The following table summarises density, minimum optical phonon frequency and maximum zone-centre phonon frequency without LO shift for 6 crystals that contain sulfur. The values were computed in VASP 6.6.1 at the rev-vdW-DF2 level.

| crystal | structure | density (g/cm³) | min. optical phonon at Γ (cm⁻¹) | max. phonon at Γ, no LO shift (cm⁻¹) |
|---|---|---|---|---|
| Mo2Se3S | P3m1 | 6.44 | 27 | 424.4 |
| HfTiS4 | P-3m1 | 4.80 | 33 | 350.2 |
| VS2 | CdI2 type | 3.82 | 249 | 437.4 |
| AlPS4 | I222 | 2.14 | 78 | 564.2 |
| PdPtSe2S2 | P2_1 | 6.91 | 13 | 360.6 |
| MoSeS | P-3m1 | 6.05 | 26 | 382.7 |

A higher minimum optical phonon frequency mostly goes with a lower density. An exception is seen for Mo2Se3S and MoSeS: Mo2Se3S has the higher minimum optical phonon frequency of the two (27 cm⁻¹ against 26 cm⁻¹), yet its density is higher (6.44 g/cm³ against 6.05 g/cm³). Of the crystals listed, PdPtSe2S2 has the highest density, at 6.91 g/cm³, and AlPS4 the lowest, at 2.14 g/cm³.